For 15 crystals of space group Pnma, the maximum atomic spin moment, formation energy, band gap on the k-point mesh and volume per atom were calculated with PBE+U using VASP 6.6.1, and the results are collected in the following table. Zero stands for any gap under 0.1 eV.

```
crystal     max. spin moment of an atom (μB)  formation energy (eV/atom)  gap on the k-point mesh (eV)  volume per atom (Å³)
Ba2CrO4                                 1.95                       −2.77                          1.90                  17.5
NaVMnO4                                 4.60                       −2.31                          2.74                  13.0
EuPtSn                                  6.73                       −0.87                          0.00                  24.4
LiNiPO4                                 1.81                       −2.38                          4.49                  10.1
EuSc2PdSi3                              6.73                       −0.72                          0.00                  19.3
MnNiSiO4                                4.62                       −2.33                          2.83                  11.1
CaGd2Se4                                6.87                       −2.17                          1.21                  27.9
MnPO4                                   3.90                       −2.45                          0.80                  11.5
EuNi4Si2                                6.66                       −0.41                          0.00                  14.2
SrMnInO4                                2.17                       −1.96                          0.73                  16.1
EuGaBi4                                 6.76                       −0.25                          0.00                  33.5
LiEuGdTe3                               6.89                       −1.62                          0.82                  31.4
TlNiO3                                  1.45                       −0.97                          0.00                  11.3
RbNa2FeO3                               4.10                       −1.69                          2.71                  16.0
Na2VO3                                  1.05                       −2.27                          2.42                  12.8
```

The maximum atomic spin moment and the volume per atom broadly rise together. Where the maximum atomic spin moment is larger, the volume per atom is usually larger too. Comparing MnNiSiO4 with Ba2CrO4 shows a departure from the tendency: MnNiSiO4 has the larger maximum atomic spin moment (4.62 μB versus 1.95 μB) but the smaller volume per atom (11.1 Å³ versus 17.5 Å³).

Likewise, NaVMnO4 does not follow the tendency when set beside SrMnInO4. Its maximum atomic spin moment of 4.60 μB is larger than the 2.17 μB of SrMnInO4, while its volume per atom, at 13.0 Å³, is smaller than the 16.1 Å³ of SrMnInO4. The 9 crystals that contain oxygen have a mean maximum atomic spin moment of 2.85 μB, while the mean for the remaining crystals is 6.77 μB. For EuSc2PdSi3 and EuGaBi4, the maximum atomic spin moment takes almost the same value (6.73 μB and 6.76 μB), whereas the volume per atom clearly does not (19.3 Å³ and 33.5 Å³).